**Debye temperature, density and Poisson's ratio of crystals of three elements**

The Debye temperature, density and Poisson's ratio of 16 crystals of three elements were calculated with CHGNet 0.3.0 in the chgnet package, and the results are collected in the following table. The mean atomic mass listed in the table is obtained from the formula and does not depend on the calculations.

| crystal | mean atomic mass (u) | elastic Debye temperature (K) | density (g/cm³) | Poisson's ratio |
|---|---|---|---|---|
| Hf4CN3 (Pm-3m) | 96 | 325.6 | 13.4 | 0.38 |
| AlIn3P4 (P-43m) | 62 | 157.2 | 4.2 | 0.41 |
| BaSnO3 (cubic perovskite) | 61 | 379.9 | 6.9 | 0.30 |
| Ta3VO10 (P1) | 54 | 346.5 | 7.4 | 0.30 |
| HfGeO4 (Pmn2_1) | 53 | 481.5 | 7.8 | 0.33 |
| Sr3TeO6 (R-3) | 49 | 358.3 | 5.2 | 0.33 |
| WMoO6 (P4/mmm) | 47 | 567.6 | 5.4 | 0.30 |
| In2MoO6 (P4_2/mnm) | 47 | 375.7 | 6.1 | 0.36 |
| InAlN2 (Pmn2_1) | 42 | 440.7 | 5.4 | 0.35 |
| MoTe2O9 (P4/mmm) | 41 | 614.0 | 4.8 | 0.26 |
| ZrGeO4 (P2/c) | 38 | 465.0 | 5.0 | 0.35 |
| Y2Si2O7 (C2/m) | 31 | 506.4 | 3.9 | 0.33 |
| CrMoO6 (P4/mmm) | 30 | 614.3 | 3.8 | 0.29 |
| MnNF (Pmn2_1) | 29 | 418.4 | 4.6 | 0.32 |
| Na2NiF6 (Fm-3m) | 24 | 288.4 | 3.3 | 0.34 |
| MgTiO3 (Imma) | 24 | 728.1 | 3.8 | 0.29 |

A higher Debye temperature is, for most entries, accompanied by a lower Poisson's ratio. This does not apply to every pair. ZrGeO4 has a higher Debye temperature than Ta3VO10 (465.0 K and 346.5 K) and nevertheless a higher Poisson's ratio (0.35 and 0.30). With 0.41, AlIn3P4 has the highest Poisson's ratio of all entries, whereas the Poisson's ratio of MoTe2O9, 0.26, is the lowest. Among the entries, 3 crystals contain indium. Their mean Poisson's ratio is 0.37, against 0.32 for the rest of the table.